## Calculated mean nearest-neighbour distance, density and band gap for crystals of space group C2

The following 8 crystals of space group C2 were calculated with PBEsol in GPAW 26.7.0, and the table reports their mean nearest-neighbour distance, density and band gap.

| crystal | mean nearest-neighbour distance (Å) | density (g/cm³) | band gap (eV) |
|---|---|---|---|
| KCrBi2O7 | 1.984 | 5.35 | 0.00 |
| Zn2Pb2As3P | 2.459 | 6.51 | 0.00 |
| LaYTaNbO8 | 1.967 | 6.82 | 3.68 |
| Si2GeS6 | 2.156 | 2.75 | 1.71 |
| WC3O8 | 1.433 | 5.22 | 0.00 |
| TaAl2W3Mo2 | 2.559 | 13.19 | 0.00 |
| Cd2Ge2AsP3 | 2.401 | 4.89 | 0.52 |
| Al2In4Sb3As3 | 2.579 | 5.25 | 0.19 |

- The mean nearest-neighbour distances and densities listed here do not follow each other in any evident way.
- With mean nearest-neighbour distances of 2.559 Å and 2.579 Å, TaAl2W3Mo2 and Al2In4Sb3As3 are nearly alike in this respect, but their densities, 13.19 g/cm³ and 5.25 g/cm³, are clearly apart.
- The mean nearest-neighbour distances range from 1.433 Å for WC3O8 to 2.579 Å for Al2In4Sb3As3.

Measured band gaps are usually larger than those calculated with PBEsol.